For 13 crystals of space group P2/m, the table gives the formation energy and maximum zone-centre phonon frequency without LO shift as calculated with MACE-MPA-0 in MACE.

| crystal | formation energy (eV/atom) | max. phonon at Γ, no LO shift (cm⁻¹) |
|---|---|---|
| SiGe2SnO8 | −1.9749 | 806.9 |
| Cu4SiSnO8 | −1.2151 | 673.2 |
| Mg5HgO6 | −2.3306 | 576.7 |
| HfTiV2N4 | −1.3781 | 572.0 |
| W3MoSi8 | −0.4012 | 399.5 |
| La4S3O3 | −2.7157 | 377.1 |
| Al8CoNi4Cu | −0.5430 | 351.2 |
| Al2CoCu | −0.1909 | 345.4 |
| Ti3Al2Cu | −0.2846 | 316.2 |
| Ti2FeMo | −0.0802 | 287.4 |
| CoNi2Cu | 0.0770 | 278.1 |
| Fe7Co | −0.0092 | 272.1 |
| Co4PdPt2Rh | 0.0170 | 226.2 |

- CoNi2Cu has the highest formation energy in the table (0.0770 eV/atom), and La4S3O3 has the lowest formation energy (−2.7157 eV/atom).
- A higher maximum zone-centre phonon frequency without LO shift mostly goes with a lower formation energy.
- One exception is Cu4SiSnO8, whose maximum zone-centre phonon frequency without LO shift (673.2 cm⁻¹) is higher than that of La4S3O3 (377.1 cm⁻¹) while its formation energy (−1.2151 eV/atom) is higher than that of La4S3O3 (−2.7157 eV/atom).
- For the 4 crystals that contain oxygen, the mean formation energy is −2.0591 eV/atom, compared with −0.3104 eV/atom for the rest.

Not all of these crystals are necessarily accessible in practice. Some exist only on paper, and the calculations do not settle this.